For 9 crystals of four elements, the formation energy, mean nearest-neighbour distance and minimum direct gap below were calculated with PBEsol in Quantum ESPRESSO.

```json
[
  {"crystal": "Zn5Cd2Te6S", "structure": "R3m", "formation energy (eV/atom)": -0.39, "mean nearest-neighbour distance (Å)": 2.6009, "minimum direct gap (eV)": 0.2},
  {"crystal": "Mg5HgTe3S3", "structure": "P3m1", "formation energy (eV/atom)": -0.87, "mean nearest-neighbour distance (Å)": 2.5703, "minimum direct gap (eV)": 0.3},
  {"crystal": "MgZnCd2O4", "structure": "Pm", "formation energy (eV/atom)": -1.53, "mean nearest-neighbour distance (Å)": 2.0215, "minimum direct gap (eV)": 0.5},
  {"crystal": "BaScGeF", "structure": "P4/nmm", "formation energy (eV/atom)": -1.87, "mean nearest-neighbour distance (Å)": 2.6834, "minimum direct gap (eV)": 0.6},
  {"crystal": "In2BAsP2", "structure": "Imm2", "formation energy (eV/atom)": -0.06, "mean nearest-neighbour distance (Å)": 2.1884, "minimum direct gap (eV)": 0.6},
  {"crystal": "Zr2TiGeO8", "structure": "C2/m", "formation energy (eV/atom)": -2.89, "mean nearest-neighbour distance (Å)": 1.9507, "minimum direct gap (eV)": 1.5},
  {"crystal": "YScIn4N6", "structure": "Cm", "formation energy (eV/atom)": -0.58, "mean nearest-neighbour distance (Å)": 2.1301, "minimum direct gap (eV)": 1.5},
  {"crystal": "YAl2InN4", "structure": "C2/m", "formation energy (eV/atom)": -0.97, "mean nearest-neighbour distance (Å)": 2.1203, "minimum direct gap (eV)": 2.0},
  {"crystal": "KTeCN", "structure": "Pbcm", "formation energy (eV/atom)": -0.11, "mean nearest-neighbour distance (Å)": 1.8270, "minimum direct gap (eV)": 2.6}
]
```

At 2.6834 Å, the mean nearest-neighbour distance of BaScGeF is the largest. At 1.8270 Å, that of KTeCN is the smallest. As a tendency, the mean nearest-neighbour distance is smaller where the minimum direct gap is larger. BaScGeF breaks this tendency: its minimum direct gap is larger than that of Mg5HgTe3S3 (0.6 eV against 0.3 eV), yet its mean nearest-neighbour distance is larger (2.6834 Å against 2.5703 Å). Some of these crystals exist only on paper, and calculations like these do not show which can be made.